**Computed surface energy and mean nearest-neighbour distance of films that contain phosphorus**

In this experiment 14 films that contain phosphorus were calculated with PET-OMAD-S+D3(BJ) in UPET, and their surface energy and mean nearest-neighbour distance are set out below.

| crystal | crystal structure | film | surface energy (J/m²) | mean nearest-neighbour distance (Å) |
|---|---|---|---|---|
| Ga5As4P(11-20) | R3m | 7.9 Å | 0.965 | 2.3937 |
| GaAlP2(11-20) | P3m1 | 5.7 Å | 1.192 | 2.3207 |
| Al3In2As4P(010) | Imm2 | 8.2 Å | 0.966 | 2.4507 |
| AlGeP(11-20) | P3m1 | 7.8 Å | 1.300 | 2.3473 |
| Al3Sb2P(100) | Imm2 | 10.5 Å | 0.926 | 2.4356 |
| Ga2InAs2P(11-20) | P3m1 | 6.1 Å | 0.891 | 2.4117 |
| Ga2In3AsP4(010) | Imm2 | 8.1 Å | 0.975 | 2.4268 |
| AlP(11-20) | wurtzite | 7.8 Å | 1.205 | 2.3209 |
| AlGa2As2P(11-20) | P3m1 | 4.0 Å | 0.889 | 2.3527 |
| SrIn2P2(11-20) | P6_3/mmc | 4.1 Å | 0.952 | 2.5790 |
| Al2InP3(010) | Imm2 | 17.8 Å | 1.284 | 2.3636 |
| NbP(110) | I4_1md | 7.0 Å | 3.264 | 2.4418 |
| Al6SbAs3P2(10-10) | P31m | 18.1 Å | 1.075 | 2.3918 |
| Ga5AsP4(11-20) | R3m | 3.9 Å | 0.948 | 2.3001 |

Of the crystals in the table, NbP(110) has the highest surface energy, at 3.264 J/m², and AlGa2As2P(11-20) the lowest, at 0.889 J/m². Between mean nearest-neighbour distance and surface energy the table reveals no consistent trend.